Calculations with TPSS in VASP 6.6.1 give the volume per atom, formation energy, minimum direct gap and density shown here. The set holds 7 crystals that contain nitrogen.

```
crystal,structure,volume per atom (Å³),formation energy (eV/atom),minimum direct gap (eV),density (g/cm³)
Li6NCl3,P-3m1,14.31,-1.29,2.220,1.879
Li6Br3N,P-3m1,16.40,-1.15,2.077,2.991
Sc5AlN6,R32,12.97,-1.74,1.747,3.582
Li6I3N,P-3m1,19.99,-0.92,2.190,3.625
ZrHfN2F2,P-4m2,11.49,-2.36,3.734,8.087
Hf2GeN4,P-3m1,13.76,-0.75,0.594,8.369
HfSnN2F2,P-4m2,11.94,-1.63,1.739,8.415
```

Volume per atom spans from 11.49 Å³ for ZrHfN2F2 to 19.99 Å³ for Li6I3N. So Li6I3N has the largest volume per atom and ZrHfN2F2 the smallest volume per atom. As a rule, a larger volume per atom goes with a higher formation energy. Some crystals may not follow it.

Not every crystal fits. Li6Br3N has a larger volume per atom than Hf2GeN4 (16.40 Å³ against 13.76 Å³), but a lower formation energy (-1.15 eV/atom against -0.75 eV/atom). A mean volume per atom of 16.90 Å³ holds for the 3 crystals that contain lithium. The remaining crystals average 12.54 Å³.